Table of minimum direct gap, ionisation energy and electron affinity, sheets that contain gallium

For 6 sheets that contain gallium, the minimum direct gap, ionisation energy and electron affinity were calculated in VASP 6.6.1 with r2SCAN+rVV10. The results are tabulated here. Geometries come from an earlier relaxation with r2SCAN+D3(BJ).

```
crystal              form  minimum direct gap (eV)  ionisation energy (eV)  electron affinity (eV)
GaS          single layer                    3.119                    6.45                   3.452
GaSe             2 layers                    2.052                    5.70                   3.682
Al2GaTe3     single layer                    1.992                    5.19                   3.200
Ga5InTe6         2 layers                    1.617                    5.15                   3.915
GaInSe2          2 layers                    1.593                    5.74                   4.213
Ga2In4TeSe5  single layer                    1.501                    5.75                   4.254
```

The electron affinity and the ionisation energy show no consistent connection here. The mean ionisation energy is 5.36 eV among the 3 crystals that contain tellurium and 5.96 eV among the others. GaS has the highest ionisation energy in the table (6.45 eV), and Ga5InTe6 has the lowest ionisation energy (5.15 eV).